Calculated volume per atom, density and band gap for crystals that contain germanium

This table covers volume per atom, density and band gap for 9 crystals that contain germanium. The numbers come from calculations. They were run in SIESTA 5.4.2 with vdW-DF. The mean atomic mass is known from the formula alone. The calculations do not produce it.

```
crystal             mean atomic mass (u)  volume per atom (Å³)  density (g/cm³)  band gap (eV)
HgGe2Br6 (P-3m1)                    91.7                 31.74             4.80            2.1
CdGe2Br6 (P-3m1)                    81.9                 31.68             4.29            2.4
TaGe (zinc blende)                 126.8                 25.87             8.14            0.0
SiGe (wurtzite)                     50.4                 23.25             3.60            0.4
Mg4SiGe (P4/mmm)                    33.0                 22.50             2.43            0.4
RbKGeF6 (P3m1)                      34.6                 16.30             3.52            5.2
Li4GeS2O2 (Cmcm)                    21.8                 15.14             2.39            1.6
Ti2GePbO6 (I4mm)                    47.2                 14.60             5.36            2.0
Fe2Ge2O5 (P-3m1)                    37.4                 12.65             4.91            0.0
```

There is a trend here. Where the volume per atom is larger, the mean atomic mass is mostly higher as well. An exception is Mg4SiGe compared with Ti2GePbO6. Its volume per atom is larger: 22.50 Å³ versus 14.60 Å³. Its mean atomic mass is lower: 33.0 u versus 47.2 u. The same kind of exception appears with Li4GeS2O2 and Fe2Ge2O5. Li4GeS2O2 has the larger volume per atom of the two. It has 15.14 Å³, and Fe2Ge2O5 has 12.65 Å³. The mean atomic mass of Li4GeS2O2 is nonetheless lower. Li4GeS2O2 has 21.8 u, and Fe2Ge2O5 has 37.4 u. HgGe2Br6 has the largest volume per atom in the table, at 31.74 Å³. Fe2Ge2O5 has the smallest, at 12.65 Å³. Averages help here. The 3 crystals that contain oxygen reach a mean volume per atom of 14.13 Å³. The rest give a mean of 25.22 Å³.